**Table of change in volume per atom and maximum atomic spin moment for point defects in crystals that contain nickel**

I used Quantum ESPRESSO with PBEsol to calculate the change in volume per atom and maximum atomic spin moment for 14 point defects in crystals that contain nickel. The table gives the values I obtained.

| crystal | crystal structure | defect | change in volume (%) | max. spin moment of an atom (μB) |
|---|---|---|---|---|
| Ni2CuO4 | spinel | 25% Pd | 4.634 | 0.475 |
| ZnNi | P4/mmm | 25% Fe | 1.605 | 2.078 |
| NiS | NiAs type | 16.7% Cr | 1.391 | 2.204 |
| NiTe2 | CdI2 type | Mn-doped, cell of 27 atoms | 1.290 | 2.793 |
| MnNiSb | half-Heusler | 12.5% Cu | 1.237 | 3.630 |
| CoNiCu | P3m1 | 25% Mn | 1.067 | 3.097 |
| KNiF3 | cubic perovskite | Tl-doped, cell of 30 atoms | 0.954 | 1.484 |
| FeNi3 | Cmmm | 16.7% Cu | 0.912 | 2.708 |
| MnFeNi5Pt | P4/mmm | 20% Li | 0.754 | 3.273 |
| TiNiO3 | R-3 | 12.5% Fe | 0.497 | 3.525 |
| FeCo2Ni | P4/mmm | 12.5% Zn | 0.341 | 2.625 |
| LaFeNi4 | P-6m2 | 12.5% Co | 0.026 | 2.573 |
| MnAl2Ni3 | P4/mmm | Fe-doped, cell of 24 atoms | −0.161 | 3.342 |
| Sr2NiWO6 | I4/m | 16.7% N | −2.952 | 0.775 |

Of all the crystals in the table, Ni2CuO4 with 25% Pd has the largest change in volume per atom (4.634 %) and Sr2NiWO6 with 16.7% N the smallest (−2.952 %). The change in volume per atom and the maximum atomic spin moment do not seem to be related in any clear way here.